# Results of a calculation of minimum direct gaps for crystals that contain cadmium

In a series of VASP calculations with HSE06, the minimum direct gaps were determined for 15 crystals that contain cadmium, and the table summarizes the outcome. The structures used here were not relaxed in the present calculations but had previously been relaxed with r2SCAN. The column giving the mean atomic mass is determined by the formula of each crystal rather than by the calculations.

| crystal | minimum direct gap (eV) | mean atomic mass (u) |
|---|---|---|
| CsCdF3 (cubic perovskite) | 6.643 | 60.5 |
| CdSO4 (Cmcm) | 5.421 | 34.7 |
| Cd2SiGeO6 (R3) | 3.904 | 42.2 |
| Mg3Cd2O5 (R-3m) | 3.291 | 37.8 |
| Be4CdSe2S3 (R3m) | 3.119 | 40.3 |
| La2CdNiO6 (R-3) | 2.760 | 54.5 |
| GaInCdO4 (R3m) | 2.226 | 51.6 |
| MgCdSnS3 (P3m1) | 1.780 | 58.6 |
| Zn2CdTe3 (P3m1) | 1.748 | 104.3 |
| Cd3TeS2 (I-4m2) | 1.444 | 88.2 |
| Cd2TeSe (I-42d) | 1.426 | 107.8 |
| Zn2CdHg3S6 (P3m1) | 1.226 | 86.4 |
| BaCd3O4 (Cmmm) | 0.986 | 67.3 |
| CdHg2Se2S (Imm2) | 0.479 | 117.3 |
| CdSiSbN (P3m1) | 0.324 | 69.1 |

Of all the crystals listed, CsCdF3 shows the largest minimum direct gap (6.643 eV) and CdSiSbN the smallest (0.324 eV). A general tendency emerges from the data, in that a smaller minimum direct gap is usually found in crystals with a higher mean atomic mass. One pair that departs from this trend is CsCdF3 and Be4CdSe2S3. Although the mean atomic mass of CsCdF3 is higher (60.5 u compared with 40.3 u), its minimum direct gap of 6.643 eV is larger than the 3.119 eV found for Be4CdSe2S3.